### Results for crystals that contain sulfur, band gap, mean nearest-neighbour distance, density and formation energy

For 11 crystals that contain sulfur, the band gap, mean nearest-neighbour distance, density and formation energy were computed with r2SCAN-L in VASP 6.6.1. The table shows them.

| crystal | band gap (eV) | mean nearest-neighbour distance (Å) | density (g/cm³) | formation energy (eV/atom) |
|---|---|---|---|---|
| Hg3TeS2 (P3m1) | 0.0 | 2.63 | 7.4 | -0.113 |
| Cu3AsSe3S (R3m) | 0.0 | 2.33 | 5.3 | -0.180 |
| Cd3TeS2 (P3m1) | 0.2 | 2.60 | 5.1 | -0.657 |
| Cu3AsSe2S2 (Cmm2) | 0.0 | 2.32 | 5.0 | -0.204 |
| AlWS4 (Cmmm) | 0.0 | 2.35 | 4.9 | -0.686 |
| Zn3TeS2 (P3m1) | 0.6 | 2.38 | 4.8 | -0.743 |
| Sc2BiSbS4 (C2) | 0.0 | 2.59 | 4.7 | -1.353 |
| Al4Te3S (Pm-3m) | 0.0 | 2.85 | 4.7 | -0.231 |
| Cu3AsS4 (P-43m) | 0.0 | 2.28 | 4.4 | -0.263 |
| TiS2 (Fd-3m) | 0.0 | 2.42 | 3.2 | -1.472 |
| Ca2MgS3 (Cc) | 3.8 | 2.53 | 2.0 | -1.897 |

In most cases, the crystal with the higher formation energy also has the higher density. An exception is Cu3AsS4: its formation energy is higher than that of Zn3TeS2 (-0.263 eV/atom against -0.743 eV/atom), yet its density is lower (4.4 g/cm³ against 4.8 g/cm³).

Hg3TeS2 has the highest density in the table (7.4 g/cm³). The lowest density belongs to Ca2MgS3 (2.0 g/cm³). The density increases step by step along Zn3TeS2 4.8 g/cm³, Cd3TeS2 5.1 g/cm³, Hg3TeS2 7.4 g/cm³, where only one element moves down a group.